For 10 crystals that contain zinc, the table gives band gap and effective electron mass as calculated with SCAN in VASP. Relaxation of the structures was done separately, with PBE. The mean atomic mass is not a calculated result but follows from the formula.

<table>
<tr><th>crystal</th><th>structure</th><th>band gap (eV)</th><th>electron mass (mₑ)</th><th>mean atomic mass (u)</th></tr>
<tr><td>MgZnAl4O8</td><td>F-43m</td><td>4.9</td><td>0.37</td><td>23.3</td></tr>
<tr><td>Li2ZnSnS4</td><td>I-4</td><td>2.5</td><td>0.40</td><td>40.8</td></tr>
<tr><td>Li2ZnSnS4</td><td>Pmn2_1</td><td>2.2</td><td>0.31</td><td>40.8</td></tr>
<tr><td>Li2ZnSnS4</td><td>I-42m</td><td>2.1</td><td>0.28</td><td>40.8</td></tr>
<tr><td>MgZnTe2</td><td>P-4m2</td><td>1.9</td><td>0.15</td><td>86.2</td></tr>
<tr><td>ZnPbS2</td><td>P3m1</td><td>1.1</td><td>0.46</td><td>84.2</td></tr>
<tr><td>Mg6ZnCdSe8</td><td>C2/m</td><td>1.0</td><td>0.24</td><td>59.7</td></tr>
<tr><td>Mg6ZnSnSe8</td><td>C2/m</td><td>0.6</td><td>0.30</td><td>60.1</td></tr>
<tr><td>Zn2Cd3HgTe6</td><td>P3m1</td><td>0.4</td><td>0.05</td><td>119.5</td></tr>
<tr><td>Zn3SnO4</td><td>P3m1</td><td>0.3</td><td>0.51</td><td>47.4</td></tr>
</table>

Crystals with a larger band gap mostly have a lower mean atomic mass. Exceptions exist. For MgZnTe2, the band gap is 1.9 eV and the mean atomic mass 86.2 u, for Zn3SnO4 they are 0.3 eV and 47.4 u, so the band gap of MgZnTe2 is larger while its mean atomic mass is higher.